The maximum atomic spin moment and gap between filled and empty levels of 6 point defects in crystals that contain bromine were obtained from PBE calculations run in SIESTA, and the results are tabulated here. Before these calculations, all structures had been relaxed with PBEsol.

| crystal | crystal structure | defect | max. spin moment of an atom (μB) | gap between filled and empty levels (eV) |
|---|---|---|---|---|
| Sb2S2IBr | – | 25% Se, sheet | 0.29 | 0.03 |
| Hg3Te2Br2 | I2_13 | Bi-doped, cell of 28 atoms | 0.30 | 0.08 |
| Ba2BrClF2 | P4mm | H interstitial, cell of 25 atoms | 0.69 | 1.71 |
| RbBr | rock salt | Rb vacancy, cell of 31 atoms | 0.12 | 0.00 |
| CrAsBr | R3m | C interstitial, cell of 25 atoms | 2.73 | 0.08 |
| CsBr | CsCl type | Br interstitial, cell of 33 atoms | 0.39 | 0.45 |

In most cases, a larger maximum atomic spin moment went with a larger gap between filled and empty levels. The tendency did not hold for the C interstitial in CrAsBr and the Br interstitial in CsBr. The C interstitial in CrAsBr had a maximum atomic spin moment of 2.73 μB and a gap between filled and empty levels of 0.08 eV, while the Br interstitial in CsBr had 0.39 μB and 0.45 eV, so the larger maximum atomic spin moment came with the smaller gap between filled and empty levels. The gap between filled and empty levels ranged from 0.00 eV for the Rb vacancy in RbBr to 1.71 eV for the H interstitial in Ba2BrClF2.